**Lattice parameter a, density and formation energy of crystals of space group Pmma**

The table lists the lattice parameter a, density and formation energy of 6 crystals of space group Pmma, calculated with vdW-DF-cx in SIESTA. The mean atomic mass is not a calculated result but follows from the formula.

```
crystal	mean atomic mass (u)	a (Å)	density (g/cm³)	formation energy (eV/atom)
ZnCdSnO4	51.50	6.193	6.50	-1.55
HfSiO4	45.10	5.596	3.24	-3.00
Ag3AuSn4	124.43	5.576	8.89	0.01
Cu3AuSn4	107.81	5.241	8.93	0.01
Ni3AuSn4	105.99	5.240	9.50	-0.15
TaSbO5	54.67	3.923	6.39	-1.98
```

As a tendency, a higher formation energy goes with a higher mean atomic mass. For ZnCdSnO4 and TaSbO5 the order is different: ZnCdSnO4 has the higher formation energy (-1.55 eV/atom versus -1.98 eV/atom), while its mean atomic mass (51.50 u) is lower than that of TaSbO5 (54.67 u). The mean formation energy is -2.18 eV/atom over the 3 crystals that contain oxygen and -0.04 eV/atom over the remainder.